## Table of volume per atom and density for crystals that contain indium

We calculated the volume per atom and density of 9 crystals that contain indium with r2SCAN+rVV10+SOC. The runs were done in the unnamed plane-wave code. The table shows the results. Note on the mean atomic mass: it is taken from the formula. It was not calculated.

```
crystal   structure  mean atomic mass (u)  volume per atom (Å³)  density (g/cm³)
GaInSb2       P-4m2                   107                 31.50             5.64
La2GaIn      P4/mmm                   116                 28.41             6.76
InAs       wurtzite                    95                 28.09             5.61
Ga3InSe4       P3m1                    80                 25.65             5.18
GaInAs2       P-4m2                    84                 25.21             5.51
GaInP2        P-4m2                    62                 22.66             4.51
InAg2Ge      P4/mmm                   101                 18.78             8.91
InN        wurtzite                    64                 15.45             6.92
LaIn2N3       P-3m1                    68                 14.32             7.94
```

Crystals with a larger volume per atom mostly have a higher mean atomic mass. One exception is Ga3InSe4. It has a larger volume per atom than InAg2Ge (25.65 Å³ against 18.78 Å³), but a lower mean atomic mass (80 u against 101 u). GaInP2 and LaIn2N3 are another exception. GaInP2 has the larger volume per atom (22.66 Å³ against 14.32 Å³), but its mean atomic mass is lower: 62 u against 68 u.